For 10 crystals that contain sulfur, I give the formation energies below. These are calculated values, obtained with PBEsol as implemented in Quantum ESPRESSO 7.5. Mean atomic masses come from the chemical formulas and are not part of the computed results.

```
crystal	mean atomic mass (u)	formation energy (eV/atom)
Sn2CS (P6_3/mmc)	70	0.439
Hg8Te3SeS4 (Cmm2)	137	0.133
Ge2Pb3S5 (R-3m)	93	-0.426
Zn3Hg2Se4S (R3m)	95	-0.463
SnPb2SeS2 (I4/mmm)	113	-0.521
LiPS2 (P-3m1)	26	-0.523
Zn2CdHgS4 (P3m1)	72	-0.577
MgCdS2 (R-3m)	50	-0.781
Nb2VMoS8 (Pm)	49	-0.855
NaLiS2 (P-3m1)	24	-0.874
```

For formation energy, the range runs from -0.874 eV/atom for NaLiS2 up to 0.439 eV/atom for Sn2CS. Where the mean atomic mass is higher, the formation energy is usually higher too. SnPb2SeS2 and Sn2CS do not fit the tendency. With 113 u against 70 u, SnPb2SeS2 has the higher mean atomic mass, while its formation energy of -0.521 eV/atom is lower than the 0.439 eV/atom of Sn2CS.